### Notes on crystals that contain indium: densities of states near the Fermi level

The table below covers 15 crystals that contain indium. Its columns give the densities of states near the Fermi level. None of these values was measured. They come from WC calculations in GPAW. The crystal structures were relaxed beforehand with a different method, PBE. The mean atomic mass is not a calculated result. It follows from the formula.

\begin{tabular}{lrr}
\hline
crystal & DOS within 0.2 eV of the Fermi level (states/eV per atom) & mean atomic mass (u) \\
\hline
ScNbInC (P6\_3mc) & 0.349 & 66.2 \\
Ca6InAu (C2/m) & 1.010 & 69.0 \\
Zr2InNi2 (P4/mbm) & 0.656 & 82.9 \\
LaNbInC (P6\_3mc) & 0.740 & 89.7 \\
Mg2InAu (Pmm2) & 0.319 & 90.1 \\
ZrHfIn2Si2 (P-3m1) & 0.752 & 92.6 \\
In2CdGe2 (I4\_1/amd) & 0.453 & 97.5 \\
In2CuAg4Pd (Pmm2) & 0.329 & 103.9 \\
InAg (C2/m) & 0.327 & 111.3 \\
In2Ag3Sn2 (C2/m) & 0.366 & 113.0 \\
In2Ni3Au2 (Cm) & 0.605 & 114.2 \\
In5Sn (R32) & 0.475 & 115.5 \\
ZrInCuBi (P4/nmm) & 0.432 & 119.6 \\
In2Pt (antifluorite) & 0.395 & 141.6 \\
In2Au3Sn2 (C2/m) & 0.457 & 151.1 \\
\hline
\end{tabular}

Ca6InAu has the highest density of states near the Fermi level in the table, at 1.010 states/eV per atom. Mg2InAu has the lowest density of states near the Fermi level, at 0.319 states/eV per atom. The density of states near the Fermi level and the mean atomic mass do not follow each other in any clear way in this set. In2CdGe2 (0.453 states/eV per atom) and In2Au3Sn2 (0.457 states/eV per atom) are nearly level in the density of states near the Fermi level. In the mean atomic mass they are clearly apart, at 97.5 u and 151.1 u. The mean density of states near the Fermi level is 0.341 states/eV per atom for the 3 crystals that contain silver. It is 0.554 states/eV per atom for all the others.